## Calculated mean nearest-neighbour distance and density of crystals that contain tin

For 10 crystals that contain tin, the mean nearest-neighbour distance and density were calculated with GFN1-xTB in tblite 0.8.0, and the results are collected in the table. The mean atomic mass follows from the formula alone and does not come from the calculations.

| crystal | structure | mean nearest-neighbour distance (Å) | density (g/cm³) | mean atomic mass (u) |
|---|---|---|---|---|
| Si6GeSn | Cm | 2.44 | 3.21 | 44.98 |
| Si5SnC6 | P31m | 1.93 | 3.96 | 27.60 |
| Si5Ge6Sn | P-4m2 | 2.47 | 4.03 | 57.91 |
| Si4Ge5Sn | I-4m2 | 2.48 | 4.12 | 59.42 |
| Si2GeSn | P2_1/m | 2.46 | 4.13 | 61.88 |
| Si2Sn | antifluorite | 2.77 | 4.44 | 58.29 |
| Si2Ge5Sn | R3m | 2.49 | 4.53 | 67.25 |
| Si4Ge6SnPb | P1 | 2.48 | 4.81 | 72.84 |
| Si2Ge3Sn5 | R3m | 2.57 | 5.11 | 86.76 |
| SiGe3Sn2 | Cmc2_1 | 2.49 | 5.12 | 80.57 |

There is a tendency for a higher density to go with a higher mean atomic mass. The trend does not hold everywhere. Compared with Si6GeSn, Si5SnC6 has a higher density (3.96 g/cm³ against 3.21 g/cm³), but its mean atomic mass is lower (27.60 u against 44.98 u).

Each atom of Si6GeSn occupies 23.295 Å³ on average, while in Si5SnC6 the figure is 11.574 Å³. Because density is the mean atomic mass divided by the volume per atom, this makes Si6GeSn the less dense of the two, even though its atoms are heavier. For Si5SnC6 the density is 3.96 g/cm³ and for Si5Ge6Sn it is 4.03 g/cm³, almost the same. Their mean atomic mass, at 27.60 u and 57.91 u, is clearly different.